**Computed volume per atom and density of crystals of space group Amm2 that contain tellurium**

For 14 crystals of space group Amm2 that contain tellurium, the volume per atom and density were computed at the PET-MAD-S 1.6 level with UPET. The values are given in the table. The column for mean atomic mass followed from the composition alone and did not depend on the calculations.

| crystal | volume per atom (Å³) | density (g/cm³) | mean atomic mass (u) |
|---|---|---|---|
| ZnHg3Te4 | 33.7 | 7.3 | 147.2 |
| AlGaIn6Te8 | 32.8 | 5.7 | 112.9 |
| In2Ag2Te3Se | 32.6 | 5.8 | 113.4 |
| Pb10Te3Se3S4 | 30.3 | 7.7 | 141.0 |
| Zn3HgTe4 | 30.2 | 6.2 | 113.4 |
| Zn3CdTe4 | 30.1 | 5.6 | 102.4 |
| Pb10TeSe5S4 | 29.1 | 7.8 | 136.1 |
| Ga4Tl4TeSe6S | 27.0 | 6.7 | 108.1 |
| Ga4In4TeSe6S | 26.5 | 5.4 | 85.7 |
| Zn3CdTe2S2 | 25.3 | 5.1 | 78.5 |
| Zn4TeSe3 | 24.1 | 5.4 | 78.3 |
| GaCuTeS | 23.0 | 5.3 | 73.2 |
| Sc5ZrVTe2 | 22.5 | 5.1 | 69.1 |
| Zn4TeSeS2 | 22.5 | 4.9 | 66.5 |

Across the table, the volume per atom and the mean atomic mass mostly increased together. The comparison of AlGaIn6Te8 with Pb10TeSe5S4 ran counter to this: a volume per atom of 32.8 Å³ against 29.1 Å³ came with a mean atomic mass of 112.9 u against 136.1 u, so the mean atomic mass of AlGaIn6Te8 was lower. The 3 crystals that contain indium had a mean volume per atom of 30.6 Å³, compared with 27.1 Å³ for the others.